The table lists the defect formation energy, maximum shift of a host atom and outward shift of the neighbours of 13 nitrogen vacancies, which I calculated with PET-OMat-S+D3(BJ) in UPET.

```
crystal     crystal structure                                                     defect  defect formation energy (eV)  max. shift of a host atom (Å)  mean outward shift of neighbours (Å)
Si2GeN4                    Cc                  N vacancy (site 3 of 4), cell of 27 atoms                          4.84                          0.100                                −0.004
Al3GaB2N6                  Cm                  N vacancy (site 6 of 6), cell of 35 atoms                          4.63                          0.325                                 0.251
Si3Ge3N8                   Pm                  N vacancy (site 4 of 8), cell of 27 atoms                          4.20                          0.239                                −0.049
YSc2Al3N6                  Cm                  N vacancy (site 1 of 6), cell of 23 atoms                          4.17                          0.084                                 0.051
Si5GeN8                    Pm                  N vacancy (site 1 of 8), cell of 27 atoms                          4.11                          0.259                                −0.052
ScAlN2                 P4/mmm        N vacancy (next to 2 Al and 4 Sc), cell of 31 atoms                          3.87                          0.077                                 0.030
YSc4N5                   C2/m         N vacancy (next to 4 Sc and 2 Y), cell of 29 atoms                          3.70                          0.118                                 0.079
ZrIN                     R-3m                                N vacancy, cell of 23 atoms                          3.23                          0.081                                 0.049
Si3N4                  P6_3/m                  N vacancy (site 2 of 2), cell of 27 atoms                          2.98                          0.073                                −0.045
SiGe5N8                    Pm                  N vacancy (site 4 of 8), cell of 27 atoms                          2.64                          0.091                                −0.082
MgTiAlInN4               P3m1  N vacancy (next to 1 Al, 1 In and 3 Mg), cell of 31 atoms                          1.96                          0.504                                 0.021
V3Ga3N8                    Pm                  N vacancy (site 5 of 8), cell of 27 atoms                          1.89                          0.171                                −0.143
AlIn7N8                 P-42m                 N vacancy (next to 1 Al), cell of 31 atoms                          1.73                          0.297                                 0.297
```

Across these crystals, the maximum shift of a host atom shows no clear dependence on the outward shift of the neighbours. The mean maximum shift of a host atom is 0.093 Å for the 3 crystals that contain scandium and 0.214 Å for the remaining ones. The pure elements serve as the reference for exchanged atoms, and all defects are neutral.